**Distance to the site's neighbours and maximum gap near the Fermi level for point defects in crystals that contain indium**

The distance to the site's neighbours and maximum gap near the Fermi level below were calculated for 6 point defects in crystals that contain indium with PBE+D3, using CP2K 2026.2.

| crystal | crystal structure | defect | mean distance to neighbours (Å) | max. gap near the Fermi level (eV) |
|---|---|---|---|---|
| InGaZnO4 | R3m | 25% F | 2.23 | 0.67 |
| Ga3InN4 | Pmn2_1 | 8.33% Sn | 2.10 | 0.55 |
| Ga2InAsP2 | P3m1 | 12.5% Si | 2.46 | 0.53 |
| Cs2InAgCl6 | Fm-3m | 16.7% Se | 2.63 | 0.24 |
| GaIn2P3 | P3m1 | Mg-doped, cell of 24 atoms | 2.51 | 0.53 |
| GaInS2 | R3m | Sn-doped, cell of 28 atoms | 2.72 | 0.49 |

The largest distance to the site's neighbours belongs to Sn-doped GaInS2 (2.72 Å), the smallest to Ga3InN4 with 8.33% Sn (2.10 Å). The maximum gap near the Fermi level is mostly smaller where the distance to the site's neighbours is larger. Compare InGaZnO4 with 25% F with Ga3InN4 with 8.33% Sn. With 2.23 Å, InGaZnO4 with 25% F has the larger distance to the site's neighbours (against 2.10 Å), yet its maximum gap near the Fermi level of 0.67 eV is larger than the 0.55 eV of Ga3InN4 with 8.33% Sn.